The Poisson's ratio and elastic constant C33 of crystals that contain tellurium from calculation

Below are the Poisson's ratio and elastic constant C33 of 11 crystals that contain tellurium, obtained from LDA calculations in CP2K.

```
crystal          Poisson's ratio  C33 (GPa)
Hg2TeS (R3m)                0.38      87.02
HgCdTe2 (P3m1)              0.36      77.22
Sb2Te3 (R-3m)               0.24      54.94
Mo2TeSe2S (R3m)             0.22      48.40
ZrSiTe (P4/nmm)             0.19      44.20
GaGeTe3 (P-31m)             0.28      29.89
ScGeBiTe4 (R3m)             0.24      67.66
Zn2TeS (R3m)                0.30     125.43
Cd2TeS (R3m)                0.36      85.45
Hg2TeSe (R3m)               0.37      80.83
Cd2HgTe3 (P3m1)             0.36      72.23
```

The lowest elastic constant C33, 29.89 GPa, belongs to GaGeTe3, and the highest, 125.43 GPa, to Zn2TeS. Crystals with a higher Poisson's ratio tend to have a higher elastic constant C33 as well. Compared with Zn2TeS, Hg2TeSe has a higher Poisson's ratio (0.37 against 0.30) but a lower elastic constant C33 (80.83 GPa against 125.43 GPa), contrary to the trend. A further exception is GaGeTe3, which has a higher Poisson's ratio than Mo2TeSe2S (0.28 against 0.22) but a lower elastic constant C33 (29.89 GPa against 48.40 GPa). Splitting the table into the 4 crystals that contain sulfur and the rest gives a mean elastic constant C33 of 86.58 GPa for the first group and 61.00 GPa for the second.